### Calculated density and lattice parameter a for crystals of the NiAs type

For 15 crystals of the NiAs type, density and lattice parameter a were calculated with WC using SIESTA. The results are given below. The column for mean atomic mass is derived from the composition alone.

\begin{tabular}{lrrr}
\hline
crystal & mean atomic mass (u) & density (g/cm³) & a (Å) \\
\hline
TiS & 40.0 & 4.6 & 3.2295 \\
SiGe & 50.4 & 4.6 & 3.8040 \\
MgTe & 76.0 & 4.8 & 4.2195 \\
SrO & 51.8 & 5.2 & 3.5211 \\
TiAs & 61.4 & 5.8 & 3.6325 \\
MnSe & 67.0 & 6.0 & 3.7370 \\
ZnSe & 72.2 & 6.4 & 3.7808 \\
BaO & 76.7 & 6.4 & 3.7534 \\
NiSe & 68.8 & 7.5 & 3.6781 \\
NiTe & 93.1 & 8.5 & 4.0100 \\
HfSi & 103.3 & 8.8 & 3.7016 \\
InBi & 161.9 & 8.8 & 4.1913 \\
MnBi & 132.0 & 9.8 & 4.2644 \\
AuSn & 157.8 & 11.4 & 4.3557 \\
PtTe & 161.3 & 12.2 & 4.2796 \\
\hline
\end{tabular}

The largest value of lattice parameter a is found for AuSn, the smallest for TiS. The two values are 4.3557 Å and 3.2295 Å. Crystals with a larger lattice parameter a mostly have a higher mean atomic mass as well. The tendency does not hold for SiGe compared with NiSe. Although the lattice parameter a of SiGe is larger (3.8040 Å against 3.6781 Å), its mean atomic mass, 50.4 u, is lower than the 68.8 u of NiSe.